### Calculated volume per atom and minimum direct gap of crystals that contain silicon

For 7 crystals that contain silicon we tabulate the volume per atom and minimum direct gap. These are computed results, obtained with revPBE using GPAW 26.7.0. The mean atomic mass in the table is not a calculated result. It follows directly from the chemical formula.

```
crystal,volume per atom (Å³),minimum direct gap (eV),mean atomic mass (u)
SiGe (wurtzite),22.42,0.4,50
Si6GeSn (R3m),22.87,0.3,45
TiNiSi (half-Heusler),14.68,1.3,45
SiSn3O8 (Cmmm),11.48,1.0,43
Si3Ge (P-4m2),21.57,0.8,39
TiSiO4 (Cmmm),9.57,1.1,23
SiC (P6_3mc),10.67,3.3,20
```

The minimum direct gap and the volume per atom tend to move in opposite directions: a larger minimum direct gap mostly goes with a smaller volume per atom. One case running against this is TiNiSi, whose minimum direct gap (1.3 eV) exceeds that of SiSn3O8 (1.0 eV) while its volume per atom (14.68 Å³) is larger than that of SiSn3O8 (11.48 Å³).

The minimum direct gap ranges from 0.3 eV for Si6GeSn up to 3.3 eV for SiC. The 3 crystals that contain germanium have a mean minimum direct gap of 0.5 eV, the others a mean of 1.7 eV.